This table gives calculated values of the volumes per atom for 15 crystals of space group Amm2. The calculations used PET-OMAD-S and were carried out in UPET. The mean atomic mass requires no calculation of the crystal, since it is fixed by the chemical formula.

| crystal | volume per atom (Å³) | mean atomic mass (u) |
|---|---|---|
| ZrHf3O8 | 10.9 | 63 |
| PbTiO3 | 12.4 | 61 |
| Li4PC2N3 | 14.4 | 12 |
| NiPt2Ge2 | 14.9 | 119 |
| In2Cu3Ge | 16.3 | 82 |
| AlB3Sb2P2 | 16.6 | 46 |
| Cu2BrCl | 17.1 | 61 |
| Zr2Ti2SiGe | 17.6 | 63 |
| Na4Au2SeC | 20.1 | 72 |
| Si15Sn | 20.8 | 34 |
| Ga4SbP3 | 22.0 | 62 |
| GaAl3As4 | 22.9 | 56 |
| Si3Ge4Sn | 22.9 | 62 |
| SiSn | 26.7 | 73 |
| Na2NbAg4BiTe8 | 34.2 | 113 |

Within this table, the volume per atom and the mean atomic mass show no clear relation to each other. Of all the entries, Na2NbAg4BiTe8 shows the largest volume per atom (34.2 Å³), while ZrHf3O8 shows the smallest volume per atom (10.9 Å³).

These calculations make no statement about whether the crystals can all be obtained, and certain of them are known only as computed structures.